### A table of maximum atomic spin moment, mean nearest-neighbour distance and work function for single layers

I ran LDA calculations in SIESTA for 10 single layers, and the table below gives the maximum atomic spin moment, mean nearest-neighbour distance and work function that came out of them.

| crystal | max. spin moment of an atom (μB) | mean nearest-neighbour distance (Å) | work function (eV) |
|---|---|---|---|
| CoC2S2N2 | 0.70 | 1.4161 | 4.6 |
| MnC2S2N2 | 0.99 | 1.4272 | 4.8 |
| MnS | 1.06 | 2.2076 | 4.9 |
| CoBr2 | 2.27 | 2.5021 | 5.7 |
| IrMoSe4 | 0.68 | 2.5257 | 4.6 |
| HfVSe4 | 1.21 | 2.5376 | 5.6 |
| Zn3CoBr8 | 2.33 | 2.5402 | 5.8 |
| TiVTe4 | 1.12 | 2.7010 | 5.0 |
| FeBi2Se4 | 3.35 | 2.7433 | 5.1 |
| FeI2 | 3.34 | 2.7551 | 5.0 |

The work function and the maximum atomic spin moment broadly go together here, so that a larger work function usually comes with a larger maximum atomic spin moment. HfVSe4 and FeI2 go against the trend. With a work function of 5.6 eV, HfVSe4 lies above FeI2 at 5.0 eV, while its maximum atomic spin moment is smaller, at 1.21 μB against 3.34 μB.

I also found CoBr2 and FeBi2Se4 running the other way. The work function of CoBr2 is larger than that of FeBi2Se4, 5.7 eV versus 5.1 eV, and yet the maximum atomic spin moment of CoBr2 is smaller, at 2.27 μB versus 3.35 μB. The mean work function is 4.8 eV for the 3 crystals that contain sulfur and 5.3 eV for all the others.